Calculated defect formation energy, maximum shift of a host atom and outward shift of the neighbours of point defects in crystals that contain gallium

I calculated the defect formation energy, maximum shift of a host atom and outward shift of the neighbours of 11 point defects in crystals that contain gallium with SevenNet-l3i5, running SevenNet 0.13.0, and set out the values in the table below.

| crystal | crystal structure | defect | defect formation energy (eV) | max. shift of a host atom (Å) | mean outward shift of neighbours (Å) |
|---|---|---|---|---|---|
| Ga3PO7 | R3m | O vacancy (3-fold site), cell of 32 atoms | 4.62 | 0.722 | 0.06 |
| AlGa5As6 | Cm | Al-on-As antisite (site 2 of 4), cell of 36 atoms | 2.12 | 0.063 | 0.05 |
| ScGaO3 | Cm | O vacancy (next to 1 Ga and 3 Sc), cell of 29 atoms | 6.07 | 0.340 | -0.03 |
| Al3Ga2As5 | R3m | Al-on-Ga antisite (site 1 of 2), cell of 30 atoms | -0.31 | 0.008 | -0.01 |
| Al7GaN8 | Cm | Al vacancy (site 2 of 7), cell of 31 atoms | 8.55 | 0.904 | 0.50 |
| Ta4GaSe8 | F-43m | Ga-on-Se antisite (3-fold site), cell of 26 atoms | 1.91 | 0.104 | -0.06 |
| Al5GaP6 | P31m | Ga-on-Al antisite (site 1 of 2), cell of 36 atoms | 0.43 | 0.014 | 0.01 |
| MnGa4 | Im-3m | Ga-on-Mn antisite, cell of 30 atoms | 2.74 | 0.088 | 0.08 |
| GaSb3Te2Se4 | – | Sb-on-Te antisite (site 2 of 2), sheet, cell of 20 atoms | 0.75 | 0.295 | -0.10 |
| Al5GaAsP5 | Pmm2 | Al-on-P antisite (next to 2 Al and 2 Ga), cell of 24 atoms | 2.65 | 0.192 | 0.15 |
| AlGa3P4 | P3m1 | Ga-on-Al antisite, cell of 32 atoms | 0.46 | 0.016 | 0.02 |

No crystal in the table exceeds the Al vacancy in Al7GaN8 in maximum shift of a host atom (0.904 Å), and none falls below the Al-on-Ga antisite in Al3Ga2As5 (0.008 Å). There is a tendency, though not a strict one, for the maximum shift of a host atom to increase with the defect formation energy. I note an exception in the Ga-on-Mn antisite in MnGa4 and the Sb-on-Te antisite in GaSb3Te2Se4. Although the Ga-on-Mn antisite in MnGa4 has a higher defect formation energy (2.74 eV) than the Sb-on-Te antisite in GaSb3Te2Se4 (0.75 eV), its maximum shift of a host atom of 0.088 Å is smaller than the 0.295 Å found for the Sb-on-Te antisite in GaSb3Te2Se4. For the defect energies, I take the pure elements as the source and sink of atoms and consider only neutral defects.